## Calculated values for crystals that contain rubidium, formation energy and band gap

For 9 crystals that contain rubidium we calculated the formation energy and band gap with PBE, using GPAW. The results are collected in the table below. The mean atomic mass is listed for reference only. It is taken from the formula and was not calculated.

```
crystal,structure,formation energy (eV/atom),band gap (eV),mean atomic mass (u)
Rb2Al2BiSbO7,P3m1,-2.062,3.28,51.4
Rb2IBr,P4/mmm,-1.680,3.27,94.4
CsRbSnBr6,F-43m,-1.344,1.39,90.7
Rb2Pd3S4,Fddd,-0.742,1.25,68.7
Rb2Pd3Se4,Fddd,-0.722,0.91,89.6
RbScNiN2,P-4m2,-0.480,0.00,43.4
Rb6AsP,P-6m2,-0.213,0.00,77.3
Rb2Pb2H5Br,P4/mmm,-0.160,0.00,67.0
Rb2Ba3Sr3,R3m,0.125,0.00,105.7
```

In most rows, a larger band gap is paired with a lower formation energy. Treat this as a tendency, not a rule.